Each of the 8 crystals of the CdI2 type in this table comes with its maximum atomic spin moment and lattice parameter c, as calculated with LDA in CP2K.

```
crystal,max. spin moment of an atom (μB),c (Å)
CrS2,2.43,5.158
FeTe2,1.43,5.672
VBr2,3.12,5.866
CoNi2,1.71,5.960
Al2Co,0.47,5.992
VI2,3.18,6.425
TiBr2,0.00,6.489
MnI2,4.71,6.617
```

Whatever the maximum atomic spin moment, the lattice parameter c seems to go its own way in this table. MnI2 has the largest lattice parameter c in the table, at 6.617 Å, and CrS2 the smallest, at 5.158 Å.